The effective hole mass, band gap and effective electron mass of crystals of four elements

The following table gives the calculated effective hole mass, band gap and effective electron mass of 11 crystals of four elements. The calculations were carried out with PBEsol in GPAW 26.7.0 with local orbitals.

| crystal | structure | hole mass (mₑ) | band gap (eV) | electron mass (mₑ) |
|---|---|---|---|---|
| Al3GaIn4As8 | I-4m2 | 0.078 | 0.39 | 0.035 |
| Al3Ga2InSb6 | Cm | 0.090 | 0.40 | 0.041 |
| AlGa2SbAs2 | Imm2 | 0.093 | 0.43 | 0.039 |
| AlIn2As2P | P3m1 | 0.107 | 0.50 | 0.044 |
| MgZnHgTe3 | P3m1 | 0.115 | 0.43 | 0.049 |
| Al2Ga2SbAs3 | Pmm2 | 0.313 | 0.41 | 0.133 |
| Mg3HgSeS3 | P3m1 | 0.396 | 1.18 | 0.164 |
| Sc2AlGaSe6 | R3 | 0.646 | 0.40 | 0.583 |
| Li3NbTe2S2 | Cmm2 | 0.716 | 1.11 | 1.595 |
| Hf2SiSnO8 | Pmmn | 2.108 | 2.56 | 0.387 |
| Hf2SiSnO8 | Pmmm | 2.383 | 2.00 | 0.372 |

The band gap and the effective hole mass are broadly related in the same sense, a larger band gap usually going with a larger effective hole mass. Comparison of AlIn2As2P with Sc2AlGaSe6 shows a departure from this pattern. The band gap of AlIn2As2P is larger (0.50 eV compared with 0.40 eV), whereas its effective hole mass is smaller (0.107 mₑ compared with 0.646 mₑ). Of all entries, the band gap of Hf2SiSnO8 (Pmmn) is the largest, with 2.56 eV. The band gap of Al3GaIn4As8 is the smallest, with 0.39 eV.